# Table of density of states near the Fermi level and work function: sheets that contain tungsten

Each of the 14 sheets that contain tungsten below was calculated with PBE+D3(BJ) in GPAW 26.7.0, and the table gives the resulting density of states near the Fermi level and work function.

```
crystal            form  DOS within 0.2 eV of the Fermi level (states/eV per atom)  work function (eV)
VWS4       single layer                                                      0.526               5.843
TaW3S8         2 layers                                                      0.310               5.716
Nb2WMoS8       2 layers                                                      0.476               5.998
WMo3Te7Se  single layer                                                      0.286               4.375
Ta2WS6     single layer                                                      0.541               5.901
NbW3S8     single layer                                                      0.315               5.748
TaWSe4         3 layers                                                      0.535               5.349
NbWSe4         3 layers                                                      0.506               5.428
WS2            2 layers                                                      0.258               5.623
TaWMoS6    single layer                                                      0.358               5.764
NbWMo2S8   single layer                                                      0.322               5.845
NbWSe3S        2 layers                                                      0.626               5.521
TiWSe2S2   single layer                                                      0.447               5.738
ReWSe4         2 layers                                                      0.393               4.130
```

In this table the work function and the density of states near the Fermi level show no clear relation.